**Maximum atomic spin moment and maximum gap near the Fermi level in a set of point defects in crystals that contain oxygen**

This table collects WC results for the maximum atomic spin moment and maximum gap near the Fermi level of 9 point defects in crystals that contain oxygen. I performed the calculations with Quantum ESPRESSO 7.5. The structures used here had been relaxed beforehand with PBEsol, a different method.

```json
[
  {"crystal": "Li2MgMn3O8", "crystal structure": "R-3m", "defect": "O vacancy (next to 1 Li and 3 Mn), cell of 27 atoms", "max. spin moment of an atom (μB)": 2.427, "max. gap near the Fermi level (eV)": 0.3},
  {"crystal": "Ta2O5", "crystal structure": "Cmmm", "defect": "20% N", "max. spin moment of an atom (μB)": 0.674, "max. gap near the Fermi level (eV)": 0.8},
  {"crystal": "HfGeO4", "crystal structure": "I4_1/a", "defect": "Hf vacancy, cell of 23 atoms", "max. spin moment of an atom (μB)": 0.639, "max. gap near the Fermi level (eV)": 3.1},
  {"crystal": "MgZnO2", "crystal structure": "P4/mmm", "defect": "F interstitial, cell of 33 atoms", "max. spin moment of an atom (μB)": 0.565, "max. gap near the Fermi level (eV)": 1.0},
  {"crystal": "Ga2O3", "crystal structure": "C2/m", "defect": "25% Hg", "max. spin moment of an atom (μB)": 0.420, "max. gap near the Fermi level (eV)": 0.9},
  {"crystal": "Ta3NbO10", "crystal structure": "Amm2", "defect": "Nb interstitial, cell of 29 atoms", "max. spin moment of an atom (μB)": 0.328, "max. gap near the Fermi level (eV)": 2.1},
  {"crystal": "SiCO4", "crystal structure": "P2_1", "defect": "Ga-doped, cell of 24 atoms", "max. spin moment of an atom (μB)": 0.169, "max. gap near the Fermi level (eV)": 5.2},
  {"crystal": "La2Si3N4O3", "crystal structure": "P-42_1m", "defect": "8.33% B", "max. spin moment of an atom (μB)": 0.125, "max. gap near the Fermi level (eV)": 2.4},
  {"crystal": "HfO2", "crystal structure": "P2_1/c", "defect": "12.5% F", "max. spin moment of an atom (μB)": 0.080, "max. gap near the Fermi level (eV)": 3.5}
]
```

At the upper end of the maximum gap near the Fermi level values lies Ga-doped SiCO4 with 5.2 eV. At the lower end lies the O vacancy in Li2MgMn3O8 with 0.3 eV. A larger maximum atomic spin moment mostly goes along with a smaller maximum gap near the Fermi level in this set. An exception is found for the Hf vacancy in HfGeO4 and Ga2O3 with 25% Hg: the maximum atomic spin moment of the Hf vacancy in HfGeO4 is larger (0.639 μB against 0.420 μB), yet its maximum gap near the Fermi level is larger (3.1 eV against 0.9 eV).